**Computed values of outward shift of the neighbours and maximum shift of a host atom: point defects in crystals that contain nitrogen**

For each of 14 point defects in crystals that contain nitrogen, the table gives outward shift of the neighbours and maximum shift of a host atom. The values come from calculations with PET-MAD-S 1.6, carried out in UPET 0.3.1.

| crystal | crystal structure | defect | mean outward shift of neighbours (Å) | max. shift of a host atom (Å) |
|---|---|---|---|---|
| Hf4CN3 | Cmmm | C-on-N antisite (site 2 of 2), cell of 32 atoms | −0.021 | 0.025 |
| Zr3HfTiN5 | R3m | N vacancy (site 1 of 5), cell of 39 atoms | 0.008 | 0.028 |
| Zr2CN | P4/nmm | C-on-N antisite, cell of 32 atoms | −0.019 | 0.033 |
| Zr3HfNb2N6 | P-6m2 | N vacancy (site 1 of 3), cell of 47 atoms | 0.014 | 0.045 |
| Ti2N | P4_2/mnm | N vacancy, cell of 23 atoms | 0.023 | 0.050 |
| ZrTi2N3 | P-3m1 | Zr-on-Ti antisite, cell of 24 atoms | 0.057 | 0.060 |
| Ti3Zn3N | Fd-3m | Ti vacancy, cell of 27 atoms | 0.103 | 0.104 |
| HfTiCN | R3m | Hf vacancy, cell of 27 atoms | 0.079 | 0.104 |
| Zr3HfCN3 | Pmmm | Hf vacancy, cell of 31 atoms | 0.122 | 0.142 |
| ZrHf2TiC2N2 | P4/mmm | Hf vacancy, cell of 31 atoms | 0.048 | 0.144 |
| Zr6CN5 | P-3m1 | Zr vacancy (site 2 of 3), cell of 35 atoms | 0.132 | 0.149 |
| Si3Ge3N8 | Imm2 | N vacancy (site 2 of 4), cell of 27 atoms | 0.045 | 0.191 |
| HfTiVN3 | P3m1 | Hf vacancy, cell of 23 atoms | 0.048 | 0.200 |
| WN | wurtzite | W vacancy, cell of 35 atoms | 0.075 | 0.266 |

The maximum shift of a host atom is largest for the W vacancy in WN (0.266 Å) and smallest for the C-on-N antisite in Hf4CN3 (0.025 Å). A larger outward shift of the neighbours mostly goes with a larger maximum shift of a host atom in this set. Against the trend, the Ti vacancy in Ti3Zn3N, although its outward shift of the neighbours (0.103 Å) is larger than that of the N vacancy in Si3Ge3N8 (0.045 Å), has a maximum shift of a host atom of 0.104 Å, which is smaller than the 0.191 Å of the N vacancy in Si3Ge3N8. Outward shift of the neighbours: 0.122 Å (the Hf vacancy in Zr3HfCN3) against 0.048 Å (the Hf vacancy in HfTiVN3). Maximum shift of a host atom: 0.142 Å (the Hf vacancy in Zr3HfCN3) against 0.200 Å (the Hf vacancy in HfTiVN3). Here too the outward shift of the neighbours of the Hf vacancy in Zr3HfCN3 is larger and its maximum shift of a host atom is smaller, contrary to the tendency.